This table covers 7 point defects in crystals that contain oxygen. Their distance to the site's neighbours and change in volume per atom were calculated with MACE-MPA-0 using MACE.

| crystal | crystal structure | defect | mean distance to neighbours (Å) | change in volume (%) |
|---|---|---|---|---|
| Mg4ZrSnO8 | P2/m | 25% Bi | 2.741 | 11.1 |
| ZrHfO4 | Pban | La-doped, cell of 24 atoms | 2.469 | 5.3 |
| ZrHfGe2O8 | I-4 | Cl-doped, cell of 24 atoms | 2.288 | 4.4 |
| Mg2TiGeO6 | R3 | Sb-doped, cell of 40 atoms | 2.276 | 2.9 |
| SrSnO3 | cubic perovskite | Bi-doped, cell of 40 atoms | 2.127 | 2.3 |
| ZnSiO3 | Imm2 | 5.56% N | 1.787 | 1.0 |
| WO3 | Cmcm | 12.5% Ta, +2.4% biaxial strain in the (010) plane | 1.993 | 0.4 |

In most cases, a crystal whose change in volume per atom is larger also has a larger distance to the site's neighbours. Against the trend, ZnSiO3 with 5.56% N combines a larger change in volume per atom than WO3 with 12.5% Ta (1.0 % versus 0.4 %) with a smaller distance to the site's neighbours (1.787 Å versus 1.993 Å). A mean change in volume per atom of 6.9 % holds for the 3 crystals that contain zirconium. For the remaining crystals it is 1.6 %.